# Calculated density, lattice parameter a and density of states near the Fermi level of crystals of space group P6_3/mmc that contain nitrogen

We have now completed PBE calculations in CP2K 2026.2 for 8 crystals of space group P6_3/mmc that contain nitrogen, and the table below gives the resulting density, lattice parameter a and density of states near the Fermi level for each of them.

| crystal | density (g/cm³) | a (Å) | DOS within 0.2 eV of the Fermi level (states/eV per atom) |
|---|---|---|---|
| WMoN2 | 12.63 | 2.850 | 0.361 |
| Ti2AlN | 4.29 | 2.995 | 0.468 |
| TiN | 5.18 | 2.941 | 0.565 |
| InPb2N | 9.22 | 3.546 | 0.435 |
| Zr2AlN | 5.56 | 3.266 | 0.384 |
| MoN | 8.98 | 2.866 | 0.392 |
| WN | 16.15 | 2.848 | 0.310 |
| CrN | 6.77 | 2.692 | 0.725 |

- Looking across the table, the density of states near the Fermi level and the density mostly move in opposite directions, so that a higher density of states near the Fermi level usually comes with a lower density.
- The comparison between InPb2N and Zr2AlN runs the other way. Although the density of states near the Fermi level of InPb2N is higher, at 0.435 states/eV per atom against 0.384 states/eV per atom, its density is higher, at 9.22 g/cm³ against 5.56 g/cm³.
- Among these crystals, CrN has the highest density of states near the Fermi level, at 0.725 states/eV per atom, while WN has the lowest, at 0.310 states/eV per atom.